### Calculated maximum atomic spin moment, minimum optical phonon frequency and volume per atom of crystals of space group I4/mmm

The table below holds the maximum atomic spin moment, minimum optical phonon frequency and volume per atom for 7 crystals of space group I4/mmm. All values are computed with PBEsol in the unnamed plane-wave code.

| crystal | max. spin moment of an atom (μB) | min. optical phonon at Γ (cm⁻¹) | volume per atom (Å³) |
|---|---|---|---|
| Ba2Fe2Se2Cl2O | 3.374 | 57.6 | 21.2 |
| EuAl4 | 6.745 | 94.3 | 20.4 |
| BaMn2Si2 | 2.496 | 121.4 | 19.3 |
| VPb2O4 | 0.775 | −44.8 | 13.3 |
| Al2CoNi5 | 1.170 | 130.4 | 10.9 |
| AlNi7 | 0.476 | 156.4 | 10.6 |
| ZrCr2N3 | 2.129 | −234.8 | 9.9 |

The maximum atomic spin moment ranges from 0.476 μB for AlNi7 up to 6.745 μB for EuAl4. On the whole, a larger volume per atom goes with a larger maximum atomic spin moment in this table. VPb2O4 has a larger volume per atom than ZrCr2N3 (13.3 Å³ against 9.9 Å³), yet its maximum atomic spin moment is smaller (0.775 μB against 2.129 μB). If a phonon frequency below is negative, read it as imaginary. The structure is then not stable in this form.